Point defects in crystals that contain chlorine: maximum atomic spin moment and maximum gap near the Fermi level

The rows hold 12 point defects in crystals that contain chlorine. Their maximum atomic spin moment and maximum gap near the Fermi level are calculated values, obtained with PBE in CP2K. The structures were relaxed beforehand with r2SCAN.

| crystal | crystal structure | defect | max. spin moment of an atom (μB) | max. gap near the Fermi level (eV) |
|---|---|---|---|---|
| Li6VCl8 | Fm-3m | Cl vacancy (5-fold site), cell of 29 atoms | 3.748 | 2.979 |
| Cs2ReCl6 | Fm-3m | Cs vacancy, cell of 35 atoms | 2.270 | 1.042 |
| RbNiCl3 | P6_3/mmc | Cl vacancy, cell of 29 atoms | 1.445 | 0.450 |
| LiCl | rock salt | Zn-doped, cell of 54 atoms | 0.863 | 3.609 |
| Cu2WP2Cl2 | – | Cl vacancy, sheet, cell of 27 atoms | 0.638 | 0.612 |
| KSn2Cl5 | I4/mcm | 12.5% In | 0.625 | 1.471 |
| Rb2SnBr3Cl3 | Fmm2 | Cl interstitial, cell of 37 atoms | 0.468 | 1.320 |
| LaCl3 | P6_3/m | Cl vacancy, cell of 23 atoms | 0.378 | 3.619 |
| KClO3 | P2_1/m | Se-doped, cell of 40 atoms | 0.251 | 4.416 |
| Na3ClO | Pm-3m | S-doped, cell of 40 atoms | 0.237 | 2.323 |
| CsCl | rock salt | Cl vacancy, cell of 31 atoms | 0.160 | 4.091 |
| BaClF | P4/nmm | Ba vacancy, cell of 23 atoms | 0.000 | 6.143 |

Sort the rows by maximum atomic spin moment, and the maximum gap near the Fermi level mostly falls. The Cl vacancy in Li6VCl8 and the Cl vacancy in Cu2WP2Cl2 go against this. The Cl vacancy in Li6VCl8 has the larger maximum atomic spin moment (3.748 μB against 0.638 μB) but the larger maximum gap near the Fermi level (2.979 eV against 0.612 eV). The maximum atomic spin moment ranges from 0.000 μB for the Ba vacancy in BaClF to 3.748 μB for the Cl vacancy in Li6VCl8.